Using PBE as implemented in VASP, the density, effective hole mass, effective electron mass and mean nearest-neighbour distance were calculated for 11 crystals of three elements. The results are shown below.

| crystal | structure | density (g/cm³) | hole mass (mₑ) | electron mass (mₑ) | mean nearest-neighbour distance (Å) |
|---|---|---|---|---|---|
| HfB2O5 | P2_1/c | 6.7 | 3.78 | 2.07 | 1.539 |
| MgZn2O3 | P6_3mc | 4.6 | 0.67 | 0.22 | 1.998 |
| YAlN2 | I4_1/amd | 5.0 | 0.43 | 0.35 | 2.046 |
| Zn5Se2S3 | Cm | 4.5 | 0.31 | 0.13 | 2.383 |
| Ga8As3P5 | Pm | 4.5 | 0.17 | 0.15 | 2.399 |
| In2TeO | Ima2 | 5.0 | 0.62 | 0.37 | 2.426 |
| Sc2CdS4 | I-42d | 3.7 | 0.85 | 0.76 | 2.566 |
| ZnPb3S4 | R-3m | 7.0 | 0.19 | 0.27 | 2.859 |
| BaBrF | P4/nmm | 5.0 | 1.19 | 0.55 | 2.939 |
| Y2Mg3Sb4 | P-43m | 3.8 | 0.38 | 0.43 | 2.946 |
| CsNaCl2 | Cmcm | 2.9 | 1.61 | 0.42 | 2.953 |

In this set, no crystal has an effective hole mass above that of HfB2O5 (3.78 mₑ), and none has one below that of Ga8As3P5 (0.17 mₑ). On the whole, a larger effective hole mass goes with a larger effective electron mass in this table. A case that runs against it is MgZn2O3, whose effective hole mass of 0.67 mₑ exceeds the 0.38 mₑ of Y2Mg3Sb4, while its effective electron mass of 0.22 mₑ is smaller than the value for Y2Mg3Sb4, 0.43 mₑ. We see the same departure from the trend for CsNaCl2 and Sc2CdS4. Although CsNaCl2 has a larger effective hole mass than Sc2CdS4 (1.61 mₑ versus 0.85 mₑ), its effective electron mass (0.42 mₑ) is smaller than that of Sc2CdS4 (0.76 mₑ). If we separate the 3 crystals that contain oxygen from the rest, the mean effective hole mass is 1.69 mₑ for the first group and 0.64 mₑ for the second.